The table lists 14 crystals that contain strontium with their density and maximum zone-centre phonon frequency without LO shift. Every value comes from my rigid-ion Morse calculations in LAMMPS 22 Jul 2025.

| crystal | structure | density (g/cm³) | max. phonon at Γ, no LO shift (cm⁻¹) |
|---|---|---|---|
| SrSc2TiO6 | P4/mmm | 4.029 | 925 |
| SrCaTi2O6 | Fm-3m | 4.517 | 899 |
| SrCaTi2O6 | I-42m | 4.532 | 881 |
| SrCa2Zr3O9 | P4/mmm | 4.582 | 929 |
| SrSc2ZrO6 | P4/mmm | 4.662 | 972 |
| SrCaZr2O6 | Amm2 | 4.731 | 909 |
| SrSc2ZrO6 | Pmc2_1 | 4.947 | 831 |
| SrSc2SnO6 | R32 | 5.088 | 833 |
| SrZrAl2O6 | I-42m | 5.284 | 886 |
| SrGeO3 | R32 | 5.497 | 886 |
| BaSrTi2O6 | Fm-3m | 5.552 | 812 |
| Sr2SnO4 | I4/mmm | 5.651 | 752 |
| BaSrO2 | R-3m | 5.673 | 437 |
| BaSrGe2O6 | P4/mmm | 6.664 | 724 |

There is a loose tendency for crystals with a higher density to have a lower maximum zone-centre phonon frequency without LO shift. An exception I noticed is SrSc2ZrO6 (P4/mmm): its density of 4.662 g/cm³ is above the 4.517 g/cm³ of SrCaTi2O6 (Fm-3m), but its maximum zone-centre phonon frequency without LO shift, 972 cm⁻¹, is higher than the 899 cm⁻¹ I get for SrCaTi2O6 (Fm-3m).

A further case is SrCaZr2O6 compared with SrCaTi2O6 (I-42m). With 4.731 g/cm³ against 4.532 g/cm³, SrCaZr2O6 has a higher density, though its maximum zone-centre phonon frequency without LO shift is higher, at 909 cm⁻¹ for SrCaZr2O6 and 881 cm⁻¹ for SrCaTi2O6 (I-42m). For the 3 crystals that contain barium I get a mean maximum zone-centre phonon frequency without LO shift of 658 cm⁻¹, against 882 cm⁻¹ for all the others.